**Net spin moment per atom, formation energy and volume per atom across crystals of space group Cm**

Below are 6 crystals of space group Cm with their net spin moment per atom, formation energy and volume per atom, calculated with PBE using VASP. The mean atomic mass is set by the formula alone, not by the calculations.

```
crystal       net moment per atom (μB)  mean atomic mass (u)  formation energy (eV/atom)  volume per atom (Å³)
Mn6Fe7Mo4C5                      0.036                  52.9                      -0.008                  10.4
V5Ga18Ni3                        0.045                  64.8                      -0.111                  15.9
Ni4Ge3As9                        0.000                  70.4                      -0.170                  18.3
CrW3P8                           0.000                  70.9                      -0.389                  14.3
La11CrNi3Ge6                     0.161                 104.4                      -0.613                  26.7
GdGa3O6                          0.700                  46.2                      -2.177                  12.6
```

As a rule, a higher mean atomic mass comes with a larger volume per atom here, with some exceptions. Compare Mn6Fe7Mo4C5 and GdGa3O6. The mean atomic mass is 52.9 u for Mn6Fe7Mo4C5 and 46.2 u for GdGa3O6, so Mn6Fe7Mo4C5 has the higher mean atomic mass. Still, its volume per atom of 10.4 Å³ is smaller than the 12.6 Å³ of GdGa3O6. By volume per atom, La11CrNi3Ge6 comes out on top with 26.7 Å³ and Mn6Fe7Mo4C5 at the bottom with 10.4 Å³. The mean volume per atom is 20.3 Å³ among the 3 crystals that contain nickel and 12.4 Å³ among the others.

With PBE, expect slightly larger volumes than measured, and therefore slightly lower densities.